# Crystals of space group R-3m compared by effective electron mass, minimum direct gap and effective hole mass

For 9 crystals of space group R-3m, the effective electron mass, minimum direct gap and effective hole mass were computed at the LDA level with FLEUR MaX-R8.1. The table gives the results. Before these calculations, all structures were relaxed with a different method, PBE+D3(BJ).

| crystal | electron mass (mₑ) | minimum direct gap (eV) | hole mass (mₑ) |
|---|---|---|---|
| HfNCl | 1.0 | 2.418 | 0.983 |
| ZrNCl | 0.9 | 2.068 | 0.893 |
| CaCl2 | 0.9 | 5.120 | 1.115 |
| CdPbI4 | 0.4 | 1.983 | 0.865 |
| MgCl2 | 0.4 | 5.165 | 1.196 |
| Sc2Se3 | 0.5 | 1.627 | 0.668 |
| HfIN | 1.0 | 2.068 | 0.522 |
| PbI2 | 0.3 | 1.998 | 0.761 |
| HgPbI4 | 0.4 | 1.442 | 0.751 |

The table shows a tendency for the effective hole mass to rise along with the minimum direct gap. HfIN and CdPbI4 go against this tendency. HfIN has the larger minimum direct gap (2.068 eV against 1.983 eV), yet its effective hole mass, 0.522 mₑ, is smaller than that of CdPbI4, 0.865 mₑ. No crystal in the table exceeds the minimum direct gap of MgCl2, and none falls below that of HgPbI4.